SevenNet calculations with SevenNet-l3i5 gave the density and volume per atom of the 11 crystals of space group I4_1/amd set out in the table. Mean atomic masses are worked out from the formulae alone and are not part of the computed results.

| crystal | mean atomic mass (u) | density (g/cm³) | volume per atom (Å³) |
|---|---|---|---|
| NbW | 138.4 | 13.47 | 17.054 |
| Fe2PO5 | 27.8 | 3.98 | 11.610 |
| YGaN2 | 46.7 | 6.16 | 12.572 |
| GaAuTe2 | 130.5 | 8.65 | 25.033 |
| LiInSe2 | 69.9 | 5.15 | 22.556 |
| NbAl | 59.9 | 5.84 | 17.042 |
| LiTiO2 | 21.7 | 4.06 | 8.877 |
| NaGdO2 | 53.1 | 6.05 | 14.552 |
| VO2 | 27.6 | 3.99 | 11.499 |
| Ge | 72.6 | 6.25 | 19.284 |
| Si | 28.1 | 3.04 | 15.325 |

By and large, the density rises with the mean atomic mass. Crystals whose mean atomic mass is higher tend to have a density that is higher. Compare LiInSe2 and YGaN2. Although LiInSe2 has the higher mean atomic mass (69.9 u, with 46.7 u for YGaN2), its density is lower, at 5.15 g/cm³ against 6.16 g/cm³. Although the atoms of LiInSe2 are heavier than those of YGaN2, LiInSe2 comes out less dense. The reason is volume per atom: 22.556 Å³ against 12.572 Å³. The same happens with Si and LiTiO2. With 28.1 u for Si against 21.7 u for LiTiO2, Si has the higher mean atomic mass, and still its density (3.04 g/cm³) is lower than that of LiTiO2 (4.06 g/cm³). Si is less dense than LiTiO2 despite its heavier atoms, because they take up more room (15.325 Å³ per atom against 8.877 Å³). Of the crystals listed, NbW has the highest density, at 13.47 g/cm³, whilst Si has the lowest, at 3.04 g/cm³.